### Computed maximum shift of a host atom and outward shift of the neighbours of some zinc vacancies in crystals that contain arsenic

Using VASP 6.6.1, the maximum shift of a host atom and outward shift of the neighbours of 6 zinc vacancies in crystals that contain arsenic were calculated with r2SCAN. The results are set out in the table below.

```json
[
  {"crystal": "ZnSnAs2", "crystal structure": "R3m", "defect": "Zn vacancy, cell of 27 atoms", "max. shift of a host atom (Å)": 0.181, "mean outward shift of neighbours (Å)": -0.18},
  {"crystal": "BaZnAsF", "crystal structure": "P4/nmm", "defect": "Zn vacancy, cell of 31 atoms", "max. shift of a host atom (Å)": 0.096, "mean outward shift of neighbours (Å)": -0.01},
  {"crystal": "RbZn4As3", "crystal structure": "P4/mmm", "defect": "Zn vacancy, cell of 31 atoms", "max. shift of a host atom (Å)": 0.178, "mean outward shift of neighbours (Å)": -0.09},
  {"crystal": "NaZnAs", "crystal structure": "P4/nmm", "defect": "Zn vacancy, cell of 23 atoms", "max. shift of a host atom (Å)": 0.151, "mean outward shift of neighbours (Å)": 0.01},
  {"crystal": "K4ZnAsP", "crystal structure": "R3m", "defect": "Zn vacancy, cell of 27 atoms", "max. shift of a host atom (Å)": 1.673, "mean outward shift of neighbours (Å)": -0.97},
  {"crystal": "LuZnCuAs2", "crystal structure": "P3m1", "defect": "Zn vacancy, cell of 29 atoms", "max. shift of a host atom (Å)": 0.126, "mean outward shift of neighbours (Å)": -0.07}
]
```

- As a rule, though not always, the crystals whose maximum shift of a host atom is larger are those whose outward shift of the neighbours is smaller.
- The tendency has exceptions. One is the Zn vacancy in NaZnAs, which has a larger maximum shift of a host atom than the Zn vacancy in BaZnAsF (0.151 Å against 0.096 Å) but an outward shift of the neighbours of 0.01 Å, larger than the −0.01 Å of the Zn vacancy in BaZnAsF.
- Of all the crystals listed, the Zn vacancy in NaZnAs has the largest outward shift of the neighbours (0.01 Å) and the Zn vacancy in K4ZnAsP the smallest (−0.97 Å).